The following 13 films with (11-20) faces were calculated with r2SCAN+SOC. The program was the unnamed code. The table shows their work function and density of states near the Fermi level. The geometries were not relaxed with the same method. They had been relaxed with PBEsol in advance.

| crystal | crystal structure | film | work function (eV) | DOS within 0.2 eV of the Fermi level (states/eV per atom) |
|---|---|---|---|---|
| ThHg2(11-20) | – | 7 Å, Hg at the surface | 4.158 | 0.9 |
| RuW(11-20) | R-3m | 8.3 Å | 4.267 | 0.9 |
| TaNbN(11-20) | P3m1 | 4.6 Å | 3.506 | 0.6 |
| Ta10Ga2B3P5(11-20) | – | 8 Å, Ga at the surface | 4.827 | 0.6 |
| ZrWC2(11-20) | P-6m2 | 6.2 Å | 3.787 | 0.5 |
| TaNbN2(11-20) | P-6m2 | 5.9 Å | 3.907 | 0.5 |
| Ta2BP(11-20) | – | 8 Å, B at the surface | 4.413 | 0.5 |
| Ta2AsP(11-20) | P-6m2 | 5.0 Å | 4.486 | 0.5 |
| GePb2C(11-20) | R3m | 6.1 Å | 3.448 | 0.3 |
| HfTiCN(11-20) | R3m | 4.7 Å | 3.475 | 0.3 |
| Li4MgHg2Ge(11-20) | R3m | 11.4 Å | 3.638 | 0.3 |
| GaInTe2(11-20) | R-3m | 6.3 Å | 4.388 | 0.2 |
| ZnSiSb2(11-20) | R3m | 10.7 Å | 4.634 | 0.2 |

- Here the density of states near the Fermi level does not follow the work function in any clear way.
- Of the crystals listed, 3 contain phosphorus. Their mean work function is 4.575 eV. The mean for the remainder is 3.921 eV.
- At the top of the range lies Ta10Ga2B3P5(11-20), with a work function of 4.827 eV. At the bottom lies GePb2C(11-20), with 3.448 eV.